Using VASP and r2SCAN, we calculated the band gaps for 20 crystals that contain selenium, and the table shows the results. These calculations start from structures that had already been relaxed with another method, LDA. Unlike the other properties, the mean atomic mass needs no calculation beyond simple arithmetic, since it comes straight from the formula.

| crystal | structure | mean atomic mass (u) | band gap (eV) |
|---|---|---|---|
| GePbSe3 | Cm | 103.35 | 0.00 |
| CuSe | P6_3/mmc | 71.26 | 0.00 |
| NiPdSeO | R3m | 65.02 | 0.00 |
| MnPdSeO | Cm | 64.08 | 0.00 |
| ZrHf3Se8 | C2/m | 104.87 | 0.00 |
| SeS | P4/mmm | 55.52 | 0.00 |
| Cd2SnTeSe2 | I4/mmm | 104.85 | 0.00 |
| TaNbV2Se8 | C2/m | 83.96 | 0.00 |
| Cr2CuAgSe4 | Cm | 73.91 | 0.27 |
| HgPbTeSe | P3m1 | 153.59 | 0.31 |
| Ge2SnTe2Se | P3m1 | 99.69 | 0.37 |
| Zn2Cd2TeSe3 | R3m | 90.01 | 0.38 |
| SnPbTeSe | P3m1 | 133.12 | 0.45 |
| Na4Ag4TeSe2S | I4mm | 70.09 | 0.77 |
| Mg6ZnCdSe8 | Cmmm | 59.71 | 0.84 |
| Zn8Cd2Te5Se4S | Pm | 86.69 | 1.08 |
| GeSeS | Cc | 61.22 | 1.91 |
| BiSeCl | Pnma | 107.80 | 1.94 |
| Cs4WSeO6 | P3 | 74.20 | 2.80 |
| Li2SeO3 | Cc | 23.47 | 4.08 |

The 4 crystals that contain oxygen have a mean band gap of 1.72 eV, compared with 0.52 eV for the rest. In this set, the mean atomic mass does not follow the band gap in any obvious way.